This table lists the transverse speed of sound, longitudinal speed of sound and volume per atom of 10 crystals that contain tantalum. We calculate all values with SevenNet-0 in SevenNet.

| crystal | transverse speed of sound (km/s) | longitudinal speed of sound (km/s) | volume per atom (Å³) |
|---|---|---|---|
| Ti4TaN5 (Immm) | 4.0 | 7.87 | 9.89 |
| TaNb5C6 (P-62m) | 3.1 | 6.89 | 11.38 |
| Ta2IrRuO8 (Cmmm) | 2.6 | 5.73 | 11.48 |
| TaSiC2 (P6_3mc) | 3.0 | 6.08 | 12.23 |
| TaNbC2 (P-6) | 2.8 | 6.33 | 12.25 |
| HfTaNb2O8 (Pmmm) | 2.7 | 6.11 | 12.38 |
| LuScTaNbO8 (P2) | 2.8 | 5.70 | 12.38 |
| RbTaN2 (R-3m) | 2.7 | 5.19 | 14.96 |
| HfTaSi2Ge2 (C2) | 2.4 | 4.78 | 16.24 |
| Ta2Mo3 (I4/mmm) | 1.8 | 4.75 | 16.78 |

A larger volume per atom generally goes with a lower longitudinal speed of sound in this table. TaNbC2 and Ta2IrRuO8 run against this tendency: TaNbC2 has the larger volume per atom (12.25 Å³ against 11.48 Å³), yet its longitudinal speed of sound is higher (6.33 km/s against 5.73 km/s). The table's highest longitudinal speed of sound belongs to Ti4TaN5 (7.87 km/s), its lowest to Ta2Mo3 (4.75 km/s).